## Shear modulus and minimum optical phonon frequency for a set of crystals of space group Immm that contain selenium

Given below are shear modulus and minimum optical phonon frequency of 8 crystals of space group Immm that contain selenium, as calculated with MACE-MPA-0 using MACE.

```
crystal	shear modulus (GPa)	min. optical phonon at Γ (cm⁻¹)
Cd5SeS4	30	33.2
GePb2Se2S	24	-131.5
Zn2BeSe3	42	-285.2
CdPb2Se2S	21	-66.5
Ca2MgSe3	33	-33.6
MgPb2Se2S	23	-149.4
SnPb2TeSe2	19	-35.9
Hf2SeN2	52	32.4
```

At 33.2 cm⁻¹, the minimum optical phonon frequency of Cd5SeS4 is the highest in the table. The lowest is that of Zn2BeSe3, at -285.2 cm⁻¹. No consistent trend links the minimum optical phonon frequency to the shear modulus across these crystals.

Negative frequencies in the table denote imaginary modes. They indicate that the structure is not stable in this form.